This table covers 11 hafnium vacancies in crystals that contain sulfur. Its columns hold the outward shift of the neighbours and maximum shift of a host atom, which we obtain from PET-OMat-S+D3(BJ) calculations in UPET.

```
crystal      crystal structure                                               defect  mean outward shift of neighbours (Å)  max. shift of a host atom (Å)
Hf5Se3S7                  P3m1           Hf vacancy (site 3 of 5), cell of 44 atoms                                   0.3                          1.873
Hf3SeS5                     Cm  Hf vacancy (next to 4 S and 2 Se), cell of 26 atoms                                   0.1                          1.021
Zr2Hf3SeS9                  Cm  Hf vacancy (next to 5 S and 1 Se), cell of 29 atoms                                   0.0                          0.997
ZrHf3SeS7                   Cm           Hf vacancy (site 3 of 3), cell of 23 atoms                                   0.0                          0.919
Hf2Sn2SeS7                  Cm                         Hf vacancy, cell of 23 atoms                                   0.0                          0.912
ZrHf3S8                   C2/m           Hf vacancy (site 2 of 2), cell of 23 atoms                                   0.0                          0.850
ZrHfS4                   P-3m1                         Hf vacancy, cell of 35 atoms                                  −0.1                          0.138
Hf3Se2S4                 P-3m1           Hf vacancy (next to 6 S), cell of 35 atoms                                   0.0                          0.101
HfSnSe3S                  P3m1                         Hf vacancy, cell of 23 atoms                                  −0.1                          0.079
ZrHfSe3S                  P3m1                         Hf vacancy, cell of 23 atoms                                  −0.1                          0.068
ZrHf4Ti3S16              P-3m1           Hf vacancy (site 2 of 2), cell of 23 atoms                                   0.0                          0.037
```

The maximum shift of a host atom is largest for the Hf vacancy in Hf5Se3S7 and smallest for the Hf vacancy in ZrHf4Ti3S16: 1.873 Å against 0.037 Å. Where the maximum shift of a host atom is larger, the outward shift of the neighbours tends to be larger too. The Hf vacancy in ZrHfS4 and the Hf vacancy in ZrHf4Ti3S16 break the tendency. The maximum shift of a host atom is larger for the Hf vacancy in ZrHfS4 (0.138 Å, against 0.037 Å), while the outward shift of the neighbours is smaller for the Hf vacancy in ZrHfS4 (−0.1 Å, against 0.0 Å).